Calculated minimum optical phonon frequency and volume per atom of crystals of four elements

This brief covers 11 crystals of four elements. Their minimum optical phonon frequency and volume per atom, as listed in the table, were calculated with MACE-MPA-0 in MACE 0.3.16.

| crystal | min. optical phonon at Γ (cm⁻¹) | volume per atom (Å³) |
|---|---|---|
| TiNbVN3 (Imm2) | −32.5 | 9.69 |
| Nb2RuWC4 (Pmm2) | 72.2 | 10.74 |
| Mg2ZnGeO4 (P4mm) | −220.3 | 12.10 |
| Ca2TiTaO6 (I4/m) | −127.1 | 12.17 |
| SrTi2PbO6 (I-42m) | −154.4 | 12.41 |
| Zn6Cu2CO (P4/mmm) | −166.9 | 13.91 |
| HfCdCu2O4 (P-3m1) | −34.4 | 14.20 |
| Ca2LaTaO6 (I4/m) | −191.7 | 14.85 |
| InBi3Se2O4 (Amm2) | −73.0 | 18.51 |
| CrCuWS4 (P2/m) | −111.7 | 20.06 |
| YGaIn2Sb4 (Pmm2) | 13.6 | 27.48 |

The highest minimum optical phonon frequency in the table belongs to Nb2RuWC4 (72.2 cm⁻¹). The lowest belongs to Mg2ZnGeO4 (−220.3 cm⁻¹). The minimum optical phonon frequency and the volume per atom of these crystals do not appear to be related in any systematic way. A mean minimum optical phonon frequency of −138.3 cm⁻¹ is found for the 7 entries that contain oxygen, as against −14.6 cm⁻¹ for the others.

Where the table lists a phonon frequency below zero, the value should be read as imaginary. Such a frequency means the structure is unstable in this form.